### Calculated minimum direct gaps of crystals of three elements

Calculations with TPSS in VASP gave the minimum direct gaps shown here. The set covers 10 crystals of three elements. The crystal structures were relaxed beforehand with PBE+D3(BJ). Mean atomic mass is a property of the formula, not an output of the calculations.

| crystal | structure | minimum direct gap (eV) | mean atomic mass (u) |
|---|---|---|---|
| NaHS | P4/nmm | 3.61 | 19 |
| CrWO6 | Pm | 2.46 | 41 |
| MgSn3O4 | P4mm | 1.89 | 56 |
| Mo2SeS3 | Imm2 | 1.26 | 61 |
| MoSeS | R3m | 1.67 | 69 |
| Mg2SnBr6 | C2/m | 3.26 | 72 |
| HfPtS4 | P2/m | 1.00 | 84 |
| WSeS | C2/m | 1.41 | 98 |
| WTeSe | P-6m2 | 0.72 | 130 |
| WMoTe4 | P-6m2 | 0.99 | 132 |

Top of the range in minimum direct gap: NaHS, 3.61 eV. Bottom: WTeSe, 0.72 eV. In most cases, where the mean atomic mass is higher, the minimum direct gap is smaller.

Not all pairs follow the trend. Mg2SnBr6 has a higher mean atomic mass than MgSn3O4 (72 u vs. 56 u). Its minimum direct gap is larger, though: 3.26 eV vs. 1.89 eV. Split the table by whether the crystals contain selenium. The 4 that do have a mean minimum direct gap of 1.26 eV. The others have 2.20 eV.